# Point defects in crystals that contain oxygen compared by substitution energy and change in volume per atom

None of the values in this table are measured. The substitution energy and change in volume per atom of these 7 point defects in crystals that contain oxygen come from MACE-MPA-0 calculations carried out in MACE.

```
crystal,crystal structure,defect,substitution energy (eV),change in volume (%)
ZnSnO3,R-3,"Ga-doped, cell of 40 atoms",-0.518,-0.4
ScInCu2O4,P2/m,"Si-doped, cell of 32 atoms",-2.255,-5.1
SnO2,P4_2/mnm,"P-doped, cell of 24 atoms",6.425,5.7
Mg3ZnO4,Pm-3m,"N-doped, cell of 32 atoms",5.128,0.5
RuO2,P4_2/mnm,"Ga-doped, cell of 24 atoms",-1.197,-0.3
In2PO5,P-1,"As-doped, cell of 32 atoms",5.802,5.5
SrLu2O4,Cmcm,"In-doped, cell of 28 atoms",3.915,-0.8
```

If we sort the table by change in volume per atom, P-doped SnO2 comes out on top with 5.7 % and Si-doped ScInCu2O4 at the bottom with −5.1 %. On the whole, change in volume per atom and substitution energy move in the same direction here. Crystals with a larger change in volume per atom mostly show a higher substitution energy. Ga-doped RuO2 and In-doped SrLu2O4 run against this: Ga-doped RuO2 has the larger change in volume per atom (−0.3 % against −0.8 %), yet its substitution energy is lower (−1.197 eV against 3.915 eV). Each defect is taken as neutral, and any atom added or removed is exchanged with the pure element.